Using UPET 0.3.1 with PET-MAD-S 1.6, shear modulus and density were computed for 13 crystals that contain titanium, and these values make up the table below.

```
crystal     structure  shear modulus (GPa)  density (g/cm³)
Ti3W3Sb2          R32                 91.2           11.646
Hf2TiTaSi8         Pm                 95.3            7.361
HfTi2VSi8        C222                113.7            5.418
TiTaNb2C4        P2/m                165.3            8.768
HfTi2CN2         Immm                164.4            8.263
TiZnSeC          Pmm2                 32.9            4.905
HfTi2NbN4        P4mm                115.8            8.373
Hf3Ti3CN5        P2/m                150.5            9.762
Ti8Si7Ge         Fmmm                 51.2            4.607
Ti2Al12WMo     I4/mmm                 88.9            4.806
Zr2TiWSi8        C222                104.4            5.898
TiTaAl6          Cmmm                 98.6            5.200
Hf2Ti2SeS7         Cm                 29.6            4.831
```

Reading down the column, TiTaNb2C4 has the highest shear modulus, 165.3 GPa, and Hf2Ti2SeS7 the lowest, 29.6 GPa. As a rule, though not without exceptions, a higher shear modulus goes together with a higher density in this table. Against the tendency, HfTi2VSi8 combines a higher shear modulus than Ti3W3Sb2 (113.7 GPa against 91.2 GPa) with a density that is lower (5.418 g/cm³ against 11.646 g/cm³). Turning to Ti8Si7Ge and Hf2Ti2SeS7, we meet another exception. The shear modulus is higher for Ti8Si7Ge (51.2 GPa) than for Hf2Ti2SeS7 (29.6 GPa), yet the density of Ti8Si7Ge is lower, at 4.607 g/cm³ compared with 4.831 g/cm³ for Hf2Ti2SeS7. Both HfTi2VSi8 and HfTi2NbN4 have close values of shear modulus (113.7 GPa and 115.8 GPa), yet HfTi2VSi8 has a density of 5.418 g/cm³ and HfTi2NbN4 one of 8.373 g/cm³.